Effective hole mass, effective electron mass and minimum direct gap calculated for crystals that contain gallium

The 9 crystals that contain gallium in the table below were treated with rSCAN in GPAW 26.7.0, and their calculated effective hole mass, effective electron mass and minimum direct gap are listed. It should be borne in mind that the mean atomic mass is determined by the formula and not by the calculations.

```
crystal	structure	hole mass (mₑ)	mean atomic mass (u)	electron mass (mₑ)	minimum direct gap (eV)
GaAs	zinc blende	0.1	72	0.05	0.9
Al2GaInN4	P3m1	0.7	37	0.23	1.7
Ga2AsP	R3m	0.2	61	0.11	1.4
LiGaS2	I-42d	0.6	35	0.37	3.5
AlGa3P4	P3m1	0.3	45	0.30	1.9
YAl2GaN4	P3m1	0.8	34	0.28	3.0
AlGa2As3	I-4m2	0.2	65	0.08	1.4
LuGaO3	cubic perovskite	0.8	59	0.50	4.3
YGaO3	cubic perovskite	0.8	41	0.52	3.9
```

At 4.3 eV, the minimum direct gap of LuGaO3 is the largest in the set. The smallest value, 0.9 eV, belongs to GaAs. The minimum direct gap and the effective electron mass broadly increase together across the table.

YAl2GaN4 and AlGa3P4 depart from this pattern: with 3.0 eV against 1.9 eV, YAl2GaN4 has the larger minimum direct gap, yet its effective electron mass of 0.28 mₑ is smaller than the 0.30 mₑ found for AlGa3P4. The mean minimum direct gap is 1.2 eV for the 3 crystals that contain arsenic and 3.0 eV for those that do not.